For 8 crystals that contain osmium we calculated the formation energy and mean nearest-neighbour distance with AM05, using VASP, and the results are collected in the table below.

| crystal | structure | formation energy (eV/atom) | mean nearest-neighbour distance (Å) |
|---|---|---|---|
| Al3GaOs2 | C2 | −0.46 | 2.5732 |
| In3Os | P4_2/mnm | 0.03 | 2.6620 |
| Ru3OsGeSn3 | P1 | −0.01 | 2.5580 |
| In12FeOs3 | Amm2 | 0.03 | 2.6367 |
| Os4GeSn3 | R3 | 0.33 | 2.5626 |
| Ru2Os2GeSn3 | P1 | 0.10 | 2.5578 |
| RuOs3GeSn3 | P1 | 0.21 | 2.5597 |
| V6OsGe | Pm-3 | −0.36 | 2.4063 |

Within this table, the mean nearest-neighbour distance and the formation energy show no clear relation to each other. Ru3OsGeSn3 and Os4GeSn3 have nearly the same mean nearest-neighbour distance (2.5580 Å and 2.5626 Å), yet their formation energy differs clearly, −0.01 eV/atom against 0.33 eV/atom.